Calculated values of volume per atom, bulk modulus and elastic constant C44 are reported here for 16 crystals that contain lithium. All calculations used PET-OMat-S as implemented in UPET.

| crystal | structure | volume per atom (Å³) | bulk modulus (GPa) | C44 (GPa) |
|---|---|---|---|---|
| Li2VS2 | P-4m2 | 18.37 | 34.91 | 14 |
| Li6VBr8 | Fm-3m | 22.29 | 22.71 | 16 |
| LiFe3Co3Si3Ge | R3m | 11.81 | 169.15 | 60 |
| Li4InAgGe2 | R-3m | 16.31 | 42.57 | 13 |
| Li4VO4 | I-4 | 12.83 | 55.98 | 30 |
| LiAlTe2 | R3m | 30.60 | 25.93 | 8 |
| LiZrTa | P6_3/mmc | 18.04 | 91.84 | 34 |
| LiFeN | P6_3mc | 10.72 | 74.65 | 20 |
| LiCrSeS | R3m | 17.23 | 55.39 | 20 |
| LiAl2Ir | Heusler | 13.75 | 135.25 | 107 |
| LiErTa | P6_3/mmc | 20.38 | 66.10 | 20 |
| LiZr4AlC2 | P-6m2 | 18.08 | 65.74 | 13 |
| Li3Ge2 | P4/mbm | 16.97 | 34.13 | 22 |
| LiMg7 | P-6m2 | 22.16 | 31.16 | 19 |
| LiMgSb | P6_3mc | 24.63 | 29.94 | 13 |
| LiMg | CsCl type | 20.05 | 24.55 | 27 |

The largest volume per atom in the table belongs to LiAlTe2 (30.60 Å³), the smallest to LiFeN (10.72 Å³). Volume per atom and bulk modulus tend to move in opposite directions here. Crystals with a larger volume per atom mostly show a lower bulk modulus.

Compared with Li3Ge2, LiErTa has a larger volume per atom (20.38 Å³ against 16.97 Å³) but a higher bulk modulus (66.10 GPa against 34.13 GPa), contrary to the tendency. The 3 crystals that contain magnesium have a mean volume per atom of 22.28 Å³. For the others the mean is 17.49 Å³.